## Change in volume per atom and distance to the site's neighbours of point defects in crystals that contain tungsten

We calculated the change in volume per atom and distance to the site's neighbours of 7 point defects in crystals that contain tungsten with PBE+D3(BJ), using VASP. The table collects the results.

```
crystal	crystal structure	defect	change in volume (%)	mean distance to neighbours (Å)
WS2	P6_3/mmc	12.5% Ga	1.70	2.438
WTeSe	P3m1	25% Bi	0.22	2.957
TaWS4	P-6m2	6.25% Cl	0.32	2.538
W4Te3Se5	P3m1	6.67% P	-0.61	2.408
VW3S8	P-6m2	11.1% Bi	3.59	2.687
W2Se3S	P3m1	25% Bi	6.71	2.974
TaW3Se8	P-6m2	12.5% P	-1.74	2.415
```

The distance to the site's neighbours ranges from 2.408 Å for W4Te3Se5 with 6.67% P up to 2.974 Å for W2Se3S with 25% Bi. Crystals with a larger change in volume per atom mostly have a larger distance to the site's neighbours too. WTeSe with 25% Bi and WS2 with 12.5% Ga are one counterexample. The change in volume per atom of WS2 with 12.5% Ga (1.70 %) is larger than that of WTeSe with 25% Bi (0.22 %), but the distance to the site's neighbours of WS2 with 12.5% Ga (2.438 Å) is smaller than that of WTeSe with 25% Bi (2.957 Å).